# Results for crystals of space group P4/mmm that contain palladium: density, mean nearest-neighbour distance and formation energy

Calculations with MACE-MPA-0 in MACE 0.3.16 provide the density, mean nearest-neighbour distance and formation energy of 15 crystals of space group P4/mmm that contain palladium, which are set out in the table below.

```json
[
  {"crystal": "TiFePd6", "density (g/cm³)": 10.2, "mean nearest-neighbour distance (Å)": 2.77, "formation energy (eV/atom)": -0.3754},
  {"crystal": "Au6PdPt", "density (g/cm³)": 17.7, "mean nearest-neighbour distance (Å)": 2.91, "formation energy (eV/atom)": -0.0199},
  {"crystal": "MnNi6Pd", "density (g/cm³)": 9.1, "mean nearest-neighbour distance (Å)": 2.53, "formation energy (eV/atom)": -0.0296},
  {"crystal": "FePdPt2", "density (g/cm³)": 15.4, "mean nearest-neighbour distance (Å)": 2.76, "formation energy (eV/atom)": -0.1818},
  {"crystal": "Fe2PdIr", "density (g/cm³)": 12.4, "mean nearest-neighbour distance (Å)": 2.66, "formation energy (eV/atom)": -0.0233},
  {"crystal": "AuPd2Sn", "density (g/cm³)": 12.5, "mean nearest-neighbour distance (Å)": 2.85, "formation energy (eV/atom)": -0.3607},
  {"crystal": "Fe9CoPd2", "density (g/cm³)": 8.5, "mean nearest-neighbour distance (Å)": 2.52, "formation energy (eV/atom)": 0.0413},
  {"crystal": "Co2Pd", "density (g/cm³)": 7.6, "mean nearest-neighbour distance (Å)": 2.52, "formation energy (eV/atom)": 0.7279},
  {"crystal": "GaCo6PdN2", "density (g/cm³)": 8.8, "mean nearest-neighbour distance (Å)": 2.01, "formation energy (eV/atom)": -0.0996},
  {"crystal": "MnFe2Pd9", "density (g/cm³)": 10.4, "mean nearest-neighbour distance (Å)": 2.74, "formation energy (eV/atom)": -0.1517},
  {"crystal": "FePd", "density (g/cm³)": 9.6, "mean nearest-neighbour distance (Å)": 2.70, "formation energy (eV/atom)": -0.0526},
  {"crystal": "CuPd2Sn", "density (g/cm³)": 10.3, "mean nearest-neighbour distance (Å)": 2.75, "formation energy (eV/atom)": -0.3451},
  {"crystal": "MgGa6Pd", "density (g/cm³)": 6.0, "mean nearest-neighbour distance (Å)": 2.63, "formation energy (eV/atom)": -0.2092},
  {"crystal": "AgPd2Sn", "density (g/cm³)": 10.4, "mean nearest-neighbour distance (Å)": 2.84, "formation energy (eV/atom)": -0.3477},
  {"crystal": "Fe7Pd6Pt", "density (g/cm³)": 10.3, "mean nearest-neighbour distance (Å)": 2.69, "formation energy (eV/atom)": -0.0780}
]
```

Within this set, Au6PdPt has the largest mean nearest-neighbour distance, at 2.91 Å, whereas GaCo6PdN2 has the smallest mean nearest-neighbour distance, at 2.01 Å. In most cases, a crystal whose mean nearest-neighbour distance is larger than that of another also has the higher density of the two, though some pairs depart from this pattern. An exception can be seen in TiFePd6 compared with Fe2PdIr, since TiFePd6 has a larger mean nearest-neighbour distance (2.77 Å as opposed to 2.66 Å) but a lower density (10.2 g/cm³ as opposed to 12.4 g/cm³). Likewise, MgGa6Pd has a larger mean nearest-neighbour distance than GaCo6PdN2, with 2.63 Å as opposed to 2.01 Å, but its density is lower: 6.0 g/cm³ for MgGa6Pd and 8.8 g/cm³ for GaCo6PdN2. A steady rise in the mean nearest-neighbour distance is found along CuPd2Sn 2.75 Å, AgPd2Sn 2.84 Å, AuPd2Sn 2.85 Å, where one element is exchanged for the next one down its group.